The table below lists densities for 16 crystals of two elements. These are calculated values, obtained with MACE-MPA-0 using MACE 0.3.16. Unlike the other columns, the mean atomic mass does not depend on the calculations. It is given by the formula.

| crystal | structure | density (g/cm³) | mean atomic mass (u) |
|---|---|---|---|
| Mo2B | I4/mcm | 9.328 | 67.6 |
| Co5Cu | P-3m1 | 8.958 | 59.7 |
| B13C2 | R-3m | 2.454 | 11.0 |
| Pt3Ge | C2/m | 17.555 | 164.5 |
| CaH2 | rutile | 1.507 | 14.0 |
| HfTe2 | Pa-3 | 8.023 | 144.6 |
| MgTi | CsCl type | 3.116 | 36.1 |
| WMo5 | P2/m | 11.677 | 110.6 |
| GaAu2 | P6_3/mmc | 14.485 | 154.6 |
| WP | zinc blende | 9.034 | 107.4 |
| Cu3Sn | I4/mmm | 8.910 | 77.3 |
| W5N6 | P6_3/mcm | 14.675 | 91.2 |
| Sr2Si | Pnma | 3.467 | 67.8 |
| Ta2O5 | Cm | 7.934 | 63.1 |
| TiAl2 | Cmcm | 3.538 | 33.9 |
| Co5Ag2 | R-3m | 9.207 | 72.9 |

At the top end of the density column sits Pt3Ge with 17.555 g/cm³. At the bottom end sits CaH2 with 1.507 g/cm³. In most cases, a crystal whose mean atomic mass is higher also has a density that is higher. The trend does not hold everywhere. HfTe2 has a higher mean atomic mass than Mo2B (144.6 u vs. 67.6 u), and still its density (8.023 g/cm³) is lower than that of Mo2B (9.328 g/cm³). HfTe2 ends up less dense even though its atoms weigh more on average. They are simply spread out more, with a volume per atom of 29.922 Å³ against 12.029 Å³ for Mo2B. Because density is mean atomic mass over volume per atom, this is enough to put HfTe2 below Mo2B. Averaged over the 3 entries that contain tungsten, the density is 11.795 g/cm³, compared with 7.576 g/cm³ for the remaining ones.